In VASP 6.6.1, with PBE, the bulk modulus, minimum direct gap, density and Young's modulus were calculated for 9 crystals of space group P2/m, and the table reports the results.

```json
[
  {"crystal": "YSc2AlN4", "bulk modulus (GPa)": 186.65, "minimum direct gap (eV)": 0.3, "density (g/cm³)": 4.63, "Young's modulus (GPa)": 308},
  {"crystal": "Pb4TeSeS2", "bulk modulus (GPa)": 46.99, "minimum direct gap (eV)": 0.4, "density (g/cm³)": 7.65, "Young's modulus (GPa)": 68},
  {"crystal": "LaSc2AlN4", "bulk modulus (GPa)": 159.22, "minimum direct gap (eV)": 0.4, "density (g/cm³)": 5.01, "Young's modulus (GPa)": 223},
  {"crystal": "GaInCu2O4", "bulk modulus (GPa)": 131.84, "minimum direct gap (eV)": 0.5, "density (g/cm³)": 6.08, "Young's modulus (GPa)": 121},
  {"crystal": "YSc2InN4", "bulk modulus (GPa)": 175.40, "minimum direct gap (eV)": 0.8, "density (g/cm³)": 5.70, "Young's modulus (GPa)": 285},
  {"crystal": "Sc2AlInN4", "bulk modulus (GPa)": 197.00, "minimum direct gap (eV)": 1.5, "density (g/cm³)": 5.33, "Young's modulus (GPa)": 295},
  {"crystal": "HfSi3O8", "bulk modulus (GPa)": 254.92, "minimum direct gap (eV)": 1.8, "density (g/cm³)": 5.91, "Young's modulus (GPa)": 397},
  {"crystal": "Si3SnO8", "bulk modulus (GPa)": 244.08, "minimum direct gap (eV)": 2.7, "density (g/cm³)": 5.04, "Young's modulus (GPa)": 380},
  {"crystal": "LaYF6", "bulk modulus (GPa)": 69.09, "minimum direct gap (eV)": 6.6, "density (g/cm³)": 4.29, "Young's modulus (GPa)": 81}
]
```

- Of all entries, HfSi3O8 shows the highest bulk modulus and Pb4TeSeS2 the lowest, with 254.92 GPa and 46.99 GPa respectively.
- Crystals with a higher Young's modulus mostly have a higher bulk modulus as well.
- With a Young's modulus of 308 GPa, YSc2AlN4 exceeds Sc2AlInN4 (295 GPa) in this respect, yet the bulk modulus of YSc2AlN4, 186.65 GPa, is lower than that of Sc2AlInN4, 197.00 GPa.
- The 3 crystals that contain oxygen have a mean bulk modulus of 210.28 GPa, the others one of 139.06 GPa.